This table collects the calculated Poisson's ratio and lattice parameter a of 6 crystals with the bcc structure. All values come from optB88-vdW calculations carried out in CP2K.

<table>
<tr><th>crystal</th><th>Poisson's ratio</th><th>a (Å)</th></tr>
<tr><td>Nb</td><td>0.4529</td><td>3.319</td></tr>
<tr><td>Ta</td><td>0.3496</td><td>3.312</td></tr>
<tr><td>Mo</td><td>0.3087</td><td>3.162</td></tr>
<tr><td>W</td><td>0.2911</td><td>3.180</td></tr>
<tr><td>Li</td><td>0.3336</td><td>3.433</td></tr>
<tr><td>K</td><td>0.3889</td><td>5.249</td></tr>
</table>

- The values of Poisson's ratio span the interval between W, with 0.2911, and Nb, with 0.4529.
- The lattice parameters a and Poisson's ratios broadly rise together: crystals with a larger lattice parameter a mostly show a higher Poisson's ratio.
- The tendency does not hold for W and Mo. Here the crystal with the larger lattice parameter a, W (3.180 Å against 3.162 Å), has the lower Poisson's ratio (0.2911 against 0.3087).
- Although their lattice parameters a are almost equal, at 3.319 Å and 3.312 Å, Nb and Ta differ clearly in Poisson's ratio: 0.4529 against 0.3496.